A table of mean nearest-neighbour distance and work function for films with (100) faces

Below are calculated values of the mean nearest-neighbour distance and work function for 15 films with (100) faces, obtained with PBE in Quantum ESPRESSO.

```
crystal          crystal structure                     film  mean nearest-neighbour distance (Å)  work function (eV)
Zr4CoAu(100)                  I422                    6.7 Å                                2.605               3.144
Mo3B2(100)                  P4/mbm                   12.0 Å                                2.137               4.433
WSiGe(100)                    I4mm                    4.9 Å                                2.524               4.779
ScZr3Si4(100)                 Imm2                    9.5 Å                                2.582               3.933
Fe3Ni2(100)                   C2/m                    5.8 Å                                2.368               4.586
LiY3Ag(100)                      –   8 Å, Li at the surface                                3.041               3.210
Ti2CoNiSi2(100)             Pmn2_1                    7.3 Å                                2.346               4.449
RuMoN2(100)                   Pnnm                    9.9 Å                                2.018               4.784
TaNbC2(100)                   C2/m                   15.7 Å                                2.176               3.621
Co2NiSi6(100)                 Immm                    3.8 Å                                2.298               4.707
VNi2(100)                     Immm                    5.1 Å                                2.421               4.390
FeCoPd(100)                   I4mm                    4.3 Å                                2.416               4.306
WMo4(100)                     C2/m                   12.9 Å                                2.637               4.155
BaSi(100)                     Cmcm                    5.0 Å                                2.812               2.308
TaMo(100)                        –  10 Å, Ta at the surface                                2.696               3.871
```

- There is a general tendency for the mean nearest-neighbour distance to be smaller where the work function is larger.
- WSiGe(100) and TaNbC2(100) go against this tendency: with a work function of 4.779 eV, WSiGe(100) exceeds TaNbC2(100) (3.621 eV) in this respect, yet its mean nearest-neighbour distance, 2.524 Å, is larger than that of TaNbC2(100), 2.176 Å.
- The 4 crystals that contain nickel have a mean work function of 4.533 eV, compared with 3.868 eV for the others.